## Calculated formation energy and effective hole mass of crystals that contain tellurium

We have now completed PBE+D3(BJ) calculations in GPAW for 7 crystals that contain tellurium, and the table below gives the resulting formation energy and effective hole mass for each of them.

```
crystal	structure	formation energy (eV/atom)	hole mass (mₑ)
Re3Te2Se2Br	P-1	-0.31	0.5
Al2TeSe	P-6m2	-0.44	0.3
InTeI	P2_1/c	-0.53	0.5
Al8Te2Se5S	Pm	-0.57	0.4
Mo2TeSe3	Pmn2_1	-0.57	1.0
BiTeCl	P6_3mc	-0.64	0.7
WMo3Te2Se3S3	Pm	-0.66	3.3
```

Of all the entries, WMo3Te2Se3S3 shows the largest effective hole mass, namely 3.3 mₑ, and Al2TeSe the smallest, namely 0.3 mₑ. The table suggests that a higher formation energy goes, more often than not, with a smaller effective hole mass. This tendency does not hold everywhere. Re3Te2Se2Br has a higher formation energy than Al8Te2Se5S (-0.31 eV/atom against -0.57 eV/atom), yet its effective hole mass of 0.5 mₑ is larger than the 0.4 mₑ of Al8Te2Se5S.